Maximum atomic spin moment and maximum atomic orbital moment of crystals of space group I4/mmm

For 14 crystals of space group I4/mmm, maximum atomic spin moment and maximum atomic orbital moment as calculated with PBEsol+SOC using VASP 6.6.1. Geometries come from a relaxation with PBEsol. Mean atomic mass comes from the formula alone.

```
crystal   max. spin moment of an atom (μB)  mean atomic mass (u)  max. orbital moment of an atom (μB)
BaMn2In2                             3.724                 95.37                                 0.00
Mn8Cr                                0.995                 54.61                                 0.01
VPd3                                 0.356                 92.55                                 0.01
BaMn2Al2                             3.291                 60.23                                 0.01
Ti2Co                                0.277                 51.56                                 0.01
Gd2SbO2                              6.727                 93.65                                 0.03
MnGaNi2                              3.201                 60.51                                 0.03
Gd2BiO2                              6.723                111.10                                 0.04
Fe2CoPt                              2.605                 91.43                                 0.07
Eu4As2O                              6.607                110.53                                 0.30
Ce2CuO4                              0.578                 58.25                                 0.41
Nd2NiO4                              2.628                 58.74                                 2.08
Nd2CuO4                              2.669                 59.43                                 2.17
Nd2MnO4                              3.003                 58.20                                 2.27
```

Maximum atomic spin moment is largest for Gd2SbO2 (6.727 μB) and smallest for Ti2Co (0.277 μB). On the whole, the larger the maximum atomic spin moment, the higher the mean atomic mass.

Nd2MnO4 and VPd3 go against this. Nd2MnO4 has the larger maximum atomic spin moment (3.003 μB against 0.356 μB) but a lower mean atomic mass (58.20 u against 92.55 u). For Fe2CoPt and Nd2NiO4, maximum atomic spin moment is nearly equal at 2.605 μB and 2.628 μB, yet mean atomic mass is 91.43 u and 58.74 u. Averaged over the 7 crystals that contain oxygen, maximum atomic spin moment is 4.134 μB. The remaining crystals average 2.064 μB.